The table below gives the maximum shift of a host atom, outward shift of the neighbours and defect formation energy of 14 point defects in crystals that contain strontium, as calculated with PBE in VASP.

```
crystal     crystal structure                                                                               defect  max. shift of a host atom (Å)  mean outward shift of neighbours (Å)  defect formation energy (eV)
Sr2PdO3                  Immm  O vacancy (next to 1 Pd), +3.6% biaxial strain in the (001) plane, cell of 29 atoms                           0.25                                 -0.25                           3.4
BaSrHfTiO6              F-43m                                                  Sr-on-Hf antisite, cell of 40 atoms                           0.64                                  0.18                           8.5
Sr5Al9                   R-3m                                          Sr vacancy (18-fold site), cell of 27 atoms                           0.19                                  0.03                           1.8
SrMg2As2                P-3m1                 As vacancy, −3% biaxial strain in the (0001) plane, cell of 29 atoms                           0.20                                 -0.12                           3.5
SrPd2As2               P4/nmm                                    Pd-on-As antisite (5-fold site), cell of 30 atoms                           0.32                                  0.25                           1.4
SrC2                     C2/c                                                          C vacancy, cell of 23 atoms                           0.60                                 -0.60                           3.1
SrCaAl2O6              P4/mmm                                            O vacancy (site 1 of 2), cell of 29 atoms                           0.23                                  0.13                          -0.3
SrPt2             cubic Laves                                                         Pt vacancy, cell of 23 atoms                           0.08                                  0.03                           2.0
BaSrAl8                  C2/m                                           Al vacancy (site 3 of 3), cell of 29 atoms                           0.23                                 -0.12                           1.2
Sr2NbRuO6                I4/m                                            O vacancy (6-fold site), cell of 29 atoms                           0.21                                 -0.08                           4.7
BaSrTi2O6                Imm2                                                         Ti vacancy, cell of 29 atoms                           0.27                                  0.17                          14.3
SrSi2                I4_1/amd                                                         Sr vacancy, cell of 29 atoms                           0.10                                 -0.04                           3.3
Sr2CaO3                 P-3m1        Ca-on-Sr antisite, −2.4% biaxial strain in the (0001) plane, cell of 24 atoms                           0.06                                 -0.06                          -0.5
SrAu2                  P6/mmm                                                         Sr vacancy, cell of 35 atoms                           0.08                                  0.02                           3.1
```

No clear relation between the outward shift of the neighbours and the maximum shift of a host atom can be seen in this table. The outward shift of the neighbours ranges from -0.60 Å for the C vacancy in SrC2 to 0.25 Å for the Pd-on-As antisite in SrPd2As2.

The defect energies are for neutral defects, with atoms exchanged with the pure elements.